Using PBEsol in VASP 6.6.1, we calculated the mean nearest-neighbour distance, density and maximum atomic spin moment of 9 crystals of three elements, which the table below summarizes. The mean atomic mass follows from the formula alone and does not depend on the calculations.

<table>
<tr><th>crystal</th><th>structure</th><th>mean nearest-neighbour distance (Å)</th><th>mean atomic mass (u)</th><th>density (g/cm³)</th><th>max. spin moment of an atom (μB)</th></tr>
<tr><td>MnRh2Sn</td><td>Heusler</td><td>2.686</td><td>94.87</td><td>10.6</td><td>3.72</td></tr>
<tr><td>Fe3Ni8Pt</td><td>C2/m</td><td>2.466</td><td>69.35</td><td>10.4</td><td>2.89</td></tr>
<tr><td>Sr3Co2O6</td><td>R-3c</td><td>2.076</td><td>43.34</td><td>5.8</td><td>2.71</td></tr>
<tr><td>TiCrN2</td><td>P4/mmm</td><td>2.066</td><td>31.97</td><td>5.9</td><td>2.29</td></tr>
<tr><td>MnFeB2</td><td>Pmc2_1</td><td>1.961</td><td>33.10</td><td>6.9</td><td>1.73</td></tr>
<tr><td>ZnCoTe2</td><td>R3m</td><td>2.503</td><td>94.88</td><td>6.3</td><td>1.26</td></tr>
<tr><td>Cs2CuO2</td><td>I4/mmm</td><td>2.236</td><td>72.27</td><td>4.8</td><td>0.34</td></tr>
<tr><td>Hf2MnCo</td><td>Heusler</td><td>2.687</td><td>117.71</td><td>13.1</td><td>0.22</td></tr>
<tr><td>TiCoGe</td><td>P31m</td><td>2.438</td><td>59.81</td><td>7.5</td><td>0.12</td></tr>
</table>

Ordering the crystals by mean atomic mass does not produce a recognizable trend in the maximum atomic spin moment. The 4 crystals that contain cobalt have a mean maximum atomic spin moment of 1.08 μB, compared with 2.19 μB for the others. Values of the maximum atomic spin moment lie between 0.12 μB, for TiCoGe, and 3.72 μB, for MnRh2Sn.